For 9 films with (100) faces, we calculated the ionisation energy and minimum direct gap with PBE, using GPAW. The results are collected in the table.

| crystal | crystal structure | film | ionisation energy (eV) | minimum direct gap (eV) |
|---|---|---|---|---|
| SiGe(100) | Pmma | 7.9 Å, H-capped | 4.627 | 1.3 |
| In3SbAsP(100) | Imm2 | 11.1 Å | 4.656 | 0.4 |
| Sc2GeTe4(100) | I-4m2 | 8.9 Å | 4.759 | 0.7 |
| Si2Sn(100) | I-4m2 | 4.1 Å, H-capped | 4.863 | 1.3 |
| AgInTe2(100) | P-42_1m | 14.7 Å | 5.059 | 0.8 |
| B3AsN2(100) | Imm2 | 7.1 Å | 5.641 | 1.5 |
| GaAlN2(100) | Pmn2_1 | 6.3 Å | 5.865 | 2.2 |
| MgSiO3(100) | C2/m | 20.8 Å | 6.559 | 3.2 |
| ZrTiO4(100) | – | 8 Å, O at the surface | 6.811 | 3.2 |

Of all crystals in the table, ZrTiO4(100) has the highest ionisation energy (6.811 eV), and SiGe(100) has the lowest ionisation energy (4.627 eV). The minimum direct gap and the ionisation energy tend to move together in this table, although not every pair of crystals follows the pattern. One exception is SiGe(100), whose minimum direct gap of 1.3 eV is larger than the 0.7 eV of Sc2GeTe4(100), whilst its ionisation energy, 4.627 eV, is lower than 4.759 eV.